Using MACE and MACE-MPA-0+D3(BJ), we calculated the surface energy and mean nearest-neighbour distance of 9 films that contain germanium, and the table that follows lists them for each crystal.

| crystal | crystal structure | film | surface energy (J/m²) | mean nearest-neighbour distance (Å) |
|---|---|---|---|---|
| Si3Ge6SnPb2(10-10) | P31m | 18.7 Å | 0.7 | 2.495 |
| Ga2GeS(110) | I-42d | 15.8 Å | 0.7 | 2.396 |
| Cu2GeS3(010) | Cc | 17.0 Å | 0.8 | 2.233 |
| HfGeO4(100) | Cmmm | 16.5 Å | 1.1 | 1.923 |
| NaGeNO(100) | Pca2_1 | 5.6 Å | 1.2 | 1.864 |
| SiGe2Sn3C6(010) | Cm | 5.1 Å | 1.5 | 1.863 |
| Al2Ga2GeO8(001) | C2/m | 15.2 Å | 1.5 | 1.832 |
| SiGeO4(110) | I4_1md | 6.5 Å | 1.4 | 1.775 |
| GeO2(0001) | P3_221 | 5.7 Å | 1.7 | 1.710 |

The 5 crystals that contain oxygen have a mean surface energy of 1.4 J/m², while the others average 0.9 J/m². If you plot the mean nearest-neighbour distance against the surface energy, most points follow a falling trend, so a higher surface energy usually means a smaller mean nearest-neighbour distance. Not every pair follows the trend. Compare SiGe2Sn3C6(010) and SiGeO4(110): the surface energy is 1.5 J/m² for SiGe2Sn3C6(010) and 1.4 J/m² for SiGeO4(110), while the mean nearest-neighbour distance is 1.863 Å and 1.775 Å, so here the mean nearest-neighbour distance is larger for the crystal whose surface energy is higher.